Band gap, ionisation energy and electron affinity of films with (110) faces

For 12 films with (110) faces I calculated the band gap, ionisation energy and electron affinity with PBE, using VASP. The results are in the table below. The crystal structures were relaxed with PBEsol before these calculations.

\begin{tabular}{lrrrrr}
\hline
crystal & crystal structure & film & band gap (eV) & ionisation energy (eV) & electron affinity (eV) \\
\hline
MgV2O6(110) & C2/m & 13.0 Å & 2.23 & 7.46 & 5.23 \\
SiTe2(110) & I-42d & 11.1 Å & 0.97 & 5.42 & 4.45 \\
GaP(110) & – & 10 Å, P at the surface & 0.94 & 5.31 & 4.36 \\
InP(110) & zinc blende & 10.4 Å & 1.07 & 5.16 & 4.09 \\
GaCuSe2(110) & I-42d & 7.9 Å & 1.12 & 5.12 & 4.00 \\
CuBS2(110) & I-42d & 3.5 Å & 2.14 & 5.83 & 3.69 \\
Sn(110) & diamond & 4.6 Å, H-capped & 1.38 & 4.87 & 3.49 \\
ZnS(110) & zinc blende & 7.6 Å & 2.55 & 6.03 & 3.48 \\
PbS(110) & rock salt & 12.5 Å & 1.05 & 4.48 & 3.43 \\
Lu2Si2O7(110) & C2/m & 15.9 Å & 4.14 & 6.60 & 2.47 \\
CsCl(110) & rock salt & 12.2 Å & 4.25 & 5.49 & 1.24 \\
CaHF(110) & half-Heusler & 5.7 Å & 3.68 & 4.62 & 0.93 \\
\hline
\end{tabular}

I see a general tendency for a larger band gap to go with a smaller electron affinity. One exception is MgV2O6(110): its band gap is larger than that of PbS(110) (2.23 eV against 1.05 eV), yet its electron affinity is larger (5.23 eV against 3.43 eV).